Using MACE 0.3.16 at the MACE-MPA-0 level, we obtained the maximum zone-centre phonon frequency without LO shift and density of 11 crystals of space group R32 that contain oxygen, as listed below. Calculations of this kind do not show whether all of these crystals can be made, and some of them exist only on paper.

\begin{tabular}{lrr}
\hline
crystal & max. phonon at Γ, no LO shift (cm⁻¹) & density (g/cm³) \\
\hline
YScAl2O6 & 748.93 & 4.7 \\
BaSc2NbO6 & 734.51 & 5.0 \\
SrSc2NbO6 & 722.96 & 4.7 \\
BaSc2ZrO6 & 703.89 & 5.1 \\
SrSc2PbO6 & 683.18 & 5.9 \\
LaSc2AlO6 & 668.53 & 4.6 \\
LaYSc2O6 & 663.68 & 5.2 \\
LaLu2YO6 & 635.26 & 7.8 \\
Lu2YScO6 & 621.44 & 7.0 \\
ZrIn2SnO6 & 596.62 & 6.4 \\
LaRu2BiO6 & 482.31 & 8.6 \\
\hline
\end{tabular}

At 8.6 g/cm³, the density of LaRu2BiO6 is the highest in the table. That of LaSc2AlO6, 4.6 g/cm³, is the lowest. Crystals with a higher density tend to have a lower maximum zone-centre phonon frequency without LO shift.

For BaSc2NbO6 and LaSc2AlO6, the trend does not hold: the density is 5.0 g/cm³ for BaSc2NbO6 and 4.6 g/cm³ for LaSc2AlO6, whereas the maximum zone-centre phonon frequency without LO shift is 734.51 cm⁻¹ and 668.53 cm⁻¹, respectively, so the maximum zone-centre phonon frequency without LO shift of BaSc2NbO6 is higher. A mean density of 5.3 g/cm³ is found for the 8 crystals that contain scandium, and one of 7.6 g/cm³ for all others.